This table holds calculated electron affinity and band gap for 10 films that contain indium. The calculations used PBE as implemented in SIESTA 5.4.2. All structures had been relaxed with LDA prior to the calculations.

| crystal | crystal structure | film | electron affinity (eV) | band gap (eV) |
|---|---|---|---|---|
| AlIn4As2P3(11-20) | R3m | 6.2 Å | 4.522 | 0.53 |
| InGaZnO4(11-20) | R3m | 6.6 Å | 4.395 | 1.81 |
| InAs(11-20) | wurtzite | 8.5 Å | 3.699 | 1.34 |
| AlInSbAs(11-20) | P3m1 | 8.5 Å | 3.699 | 1.09 |
| In5SbAs2P2(100) | I-4m2 | 8.6 Å | 3.681 | 0.91 |
| ScInCdO4(11-20) | R3m | 8.5 Å | 3.479 | 1.70 |
| ScInN2(110) | P4/mmm | 4.5 Å | 3.428 | 0.18 |
| InP(10-10) | wurtzite | 3.6 Å | 3.102 | 2.07 |
| Sc2AlIn3N6(010) | C2/m | 9.5 Å | 3.094 | 0.69 |
| Sc2InN3(11-20) | P3m1 | 3.4 Å | 2.012 | 1.65 |

The band gap and the electron affinity show no consistent connection here. Sc2InN3(11-20) sits at the bottom in electron affinity with 2.012 eV. AlIn4As2P3(11-20) sits at the top with 4.522 eV.